## Films with (001) faces compared by surface energy and mean nearest-neighbour distance

This table covers 7 films with (001) faces. For each, it gives the surface energy and mean nearest-neighbour distance, calculated with MACE-MPA-0 in MACE.

| crystal | crystal structure | film | surface energy (J/m²) | mean nearest-neighbour distance (Å) |
|---|---|---|---|---|
| Al2Ga2SiO8(001) | C2/m | 7.4 Å | 1.24 | 1.81 |
| HfO2(001) | P2_1/c | 10.6 Å | 1.19 | 2.00 |
| AlCo(001) | P2_13 | 6.8 Å | 2.03 | 2.37 |
| Al2CoNi(001) | Cmcm | 8.2 Å | 1.75 | 2.44 |
| Ta4GaSe8(001) | F-43m | 10.3 Å | 0.27 | 2.51 |
| In2Ni3Bi2(001) | C2/m | 10.5 Å | 0.55 | 2.60 |
| InP(001) | rock salt | 13.7 Å | 0.26 | 2.72 |

The surface energy ranges from 0.26 J/m² for InP(001) to 2.03 J/m² for AlCo(001). A trend links the two properties. When the surface energy is higher, the mean nearest-neighbour distance is usually smaller.

Compare AlCo(001) with Al2Ga2SiO8(001). The surface energy of AlCo(001) is higher, at 2.03 J/m² against 1.24 J/m². But its mean nearest-neighbour distance is larger, at 2.37 Å against 1.81 Å. For the 3 crystals that contain aluminium, the surface energy averages 1.67 J/m². The remaining crystals average 0.57 J/m².